**Calculated substitution energy and maximum gap near the Fermi level of germanium-doped crystals**

For this exercise we take 13 germanium-doped crystals and tabulate their substitution energy and maximum gap near the Fermi level. Every value was calculated with LDA, using Quantum ESPRESSO 7.5.

```
crystal     crystal structure                             defect  substitution energy (eV)  max. gap near the Fermi level (eV)
Mg2AlGa3O8               Imm2         Ge-doped, cell of 28 atoms                       2.5                                 2.6
GaIn5P6                    Pm         Ge-doped, cell of 24 atoms                       1.0                                 0.3
GaAlP2                     Cm         Ge-doped, cell of 32 atoms                       1.4                                 1.2
AlGa4As3P2                R3m         Ge-doped, cell of 30 atoms                       1.1                                 0.6
GaInO3                    R3c         Ge-doped, cell of 40 atoms                       1.2                                 1.7
AlInAsP                   R3m         Ge-doped, cell of 28 atoms                       0.9                                 0.7
InPS4                     I-4         Ge-doped, cell of 30 atoms                       1.2                                 2.1
ScGaIn4N6                P3m1         Ge-doped, cell of 36 atoms                      -0.3                                 0.2
GaAlN2                   P3m1         Ge-doped, cell of 36 atoms                       2.7                                 2.9
Sc2AlInO6                  R3         Ge-doped, cell of 40 atoms                       5.2                                 3.3
Al4Ga2As5P               P3m1         Ge-doped, cell of 36 atoms                       1.8                                 0.6
Al2AsP                  P-4m2         Ge-doped, cell of 32 atoms                       1.9                                 0.8
AlBN2                       –  Ge-doped, sheet, cell of 32 atoms                       3.4                                 2.1
```

Crystals with a larger maximum gap near the Fermi level tend, on the whole, to have a higher substitution energy as well. This does not hold for every pair. Although the maximum gap near the Fermi level of Ge-doped InPS4 (2.1 eV) is larger than that of Ge-doped Al2AsP (0.8 eV), the substitution energy of Ge-doped InPS4 is lower: 1.2 eV against 1.9 eV. Comparing Ge-doped GaInO3 with Ge-doped Al4Ga2As5P gives another exception. Although Ge-doped GaInO3 has the larger maximum gap near the Fermi level, at 1.7 eV against 0.6 eV, its substitution energy of 1.2 eV is lower than the 1.8 eV found for Ge-doped Al4Ga2As5P. Looking down the substitution energy column, the values run from -0.3 eV for Ge-doped ScGaIn4N6 up to 5.2 eV for Ge-doped Sc2AlInO6. If we group together the 9 crystals that contain aluminium, their substitution energies average 2.3 eV. The other crystals average 0.8 eV.

Defect energies here refer to neutral defects, with atoms exchanged with the pure elements.